### A table of defect formation energy and maximum gap near the Fermi level for point defects in crystals that contain oxygen

The table below lists the defect formation energy and maximum gap near the Fermi level of 6 point defects in crystals that contain oxygen, all calculated with r2SCAN in VASP 6.6.1.

```
crystal    crystal structure                                               defect  defect formation energy (eV)  max. gap near the Fermi level (eV)
Li6BrClO2             P4/mmm                  Br-on-Cl antisite, cell of 40 atoms                           0.5                               5.188
Zn2CdO3               P6_3mc  O vacancy (next to 3 Cd and 1 Zn), cell of 47 atoms                           2.2                               0.544
NaLiNb2O6                 R3                  Nb-on-Na antisite, cell of 40 atoms                           2.4                               2.531
Y2TaNbO8                  C2     Nb-on-Y antisite (site 1 of 2), cell of 24 atoms                           5.4                               2.800
BaAg2O2             I4_1/amd                         Ba vacancy, cell of 29 atoms                           6.8                               2.083
ZrHfO4                 P-4m2                         Zr vacancy, cell of 23 atoms                          16.8                               2.574
```

Looking down the column, the Zr vacancy in ZrHfO4 has the highest defect formation energy in the table (16.8 eV), while the Br-on-Cl antisite in Li6BrClO2 has the lowest (0.5 eV). Next, look at defect formation energy against maximum gap near the Fermi level. Here the values do not follow any clear pattern. Keep in mind that the defects are neutral and that their energies are given for exchange of atoms with the pure elements.